**Table of outward shift of the neighbours and maximum shift of a host atom for silicon vacancies**

The table below lists the outward shift of the neighbours and maximum shift of a host atom of 10 silicon vacancies, as calculated with r2SCAN in the unnamed plane-wave code.

```
crystal,crystal structure,defect,mean outward shift of neighbours (Å),max. shift of a host atom (Å)
Si5Ge4Sn,Imm2,"Si vacancy (site 4 of 5), cell of 49 atoms",-0.60,2.43
TiMoSi2C4,P3m1,"Si vacancy (site 2 of 2), cell of 31 atoms",0.26,0.30
ZrNiRuSi2,I-4m2,"Si vacancy, cell of 24 atoms",-0.18,0.33
Si3Ge4Sn,P-4m2,"Si vacancy (site 2 of 2), cell of 31 atoms",-0.13,0.16
Zr2HfTiSi4,Pm,"Si vacancy (site 1 of 4), cell of 31 atoms",-0.01,0.12
La2CuIr4Si3,P-4m2,"Si vacancy (4-fold site), cell of 29 atoms",0.17,0.18
Si6Ge3Sn,R3m,"Si vacancy (site 6 of 6), cell of 29 atoms",-0.58,2.05
NiSi,P2_13,"Si vacancy, cell of 31 atoms",0.07,0.10
CoNi3Si8,R-3m,"Si vacancy (site 2 of 4), cell of 35 atoms",0.05,0.07
TiSi2O6,C222,"Si vacancy, cell of 35 atoms",-0.29,1.18
```

A smaller maximum shift of a host atom was usually found in the crystals whose outward shift of the neighbours was larger. This tendency did not hold for the Si vacancy in TiMoSi2C4 and the Si vacancy in Zr2HfTiSi4. Although the Si vacancy in TiMoSi2C4 had the larger outward shift of the neighbours (0.26 Å against -0.01 Å), its maximum shift of a host atom of 0.30 Å was larger than the 0.12 Å of the Si vacancy in Zr2HfTiSi4. A further exception was the Si vacancy in La2CuIr4Si3: its outward shift of the neighbours of 0.17 Å was larger than that of the Si vacancy in CoNi3Si8 (0.05 Å), yet its maximum shift of a host atom (0.18 Å) was larger than the 0.07 Å found for the Si vacancy in CoNi3Si8. Averaged over the 3 crystals that contain germanium, the maximum shift of a host atom was 1.55 Å, and over the remaining ones 0.33 Å. No crystal in the table exceeded the Si vacancy in Si5Ge4Sn in maximum shift of a host atom (2.43 Å), and none fell below the Si vacancy in CoNi3Si8 (0.07 Å).